# Density and net spin moment per atom of crystals that contain oxygen

This table holds calculated density and net spin moment per atom for 12 crystals that contain oxygen. The method was LDA, and the program VASP 6.6.1.

\begin{tabular}{lrrr}
\hline
crystal & structure & density (g/cm³) & net moment per atom (μB) \\
\hline
TiMnPb2O6 & P4/mmm & 9.017 & 0.30 \\
NiWO4 & P2/c & 8.415 & 0.33 \\
LaFeO3 & Imma & 7.481 & 0.51 \\
LaNdO3 & P3m1 & 7.404 & 0.60 \\
CoNiO2 & Pmmm & 7.309 & 0.00 \\
NbVO4 & P-4m2 & 6.050 & 0.33 \\
FeO & I-4m2 & 5.863 & 0.00 \\
VOF & R-3m & 5.211 & 0.67 \\
VOF & P2\_1/c & 4.939 & 0.67 \\
LiCrO2 & C2/m & 4.673 & 0.00 \\
CrNiO4 & Cmcm & 4.619 & 0.25 \\
TiVO4 & P2\_1/c & 4.617 & 0.16 \\
\hline
\end{tabular}

In this table the density and the net spin moment per atom show no clear relation. With a density of 7.404 g/cm³, LaNdO3 is close to CoNiO2 (7.309 g/cm³). The net spin moment per atom of the two is nonetheless quite different, 0.60 μB for LaNdO3 and 0.00 μB for CoNiO2. Of all entries, TiMnPb2O6 has the highest density (9.017 g/cm³) and TiVO4 the lowest (4.617 g/cm³).